Results for crystals that contain titanium: calculated minimum optical phonon frequency, longitudinal speed of sound and shear modulus

The table below lists the minimum optical phonon frequency, longitudinal speed of sound and shear modulus of 9 crystals that contain titanium, calculated with PET-OMat-S in UPET.

```
crystal             min. optical phonon at Γ (cm⁻¹)  longitudinal speed of sound (km/s)  shear modulus (GPa)
TiNb3N4 (Imm2)                                206.0                                8.80               201.87
TiCrC2 (P4/mmm)                               188.1                                8.74               150.46
Ti6SeS5 (P-6m2)                                89.2                                7.39                96.88
TiTa5C3N3 (Imm2)                              128.8                                6.28               151.98
TiWSi2Ge2 (Amm2)                              132.7                                5.93               102.43
TiTaIrMo (F-43m)                              153.6                                5.22               106.88
Ti2TaNi6Pt3 (Pmm2)                             74.6                                5.11                90.37
Ti2TaW5 (I4/mmm)                              116.0                                4.34                48.58
TiAlIn4As5P (Cm)                               42.7                                4.18                22.30
```

Crystals with a higher minimum optical phonon frequency tend to have a higher shear modulus as well, although the trend is not without exceptions. TiTaIrMo and TiTa5C3N3 go against this tendency. TiTaIrMo has the higher minimum optical phonon frequency of the two (153.6 cm⁻¹ against 128.8 cm⁻¹). Yet its shear modulus is lower: 106.88 GPa against 151.98 GPa. Of all entries, TiNb3N4 has the highest minimum optical phonon frequency and TiAlIn4As5P the lowest minimum optical phonon frequency, at 206.0 cm⁻¹ and 42.7 cm⁻¹ respectively.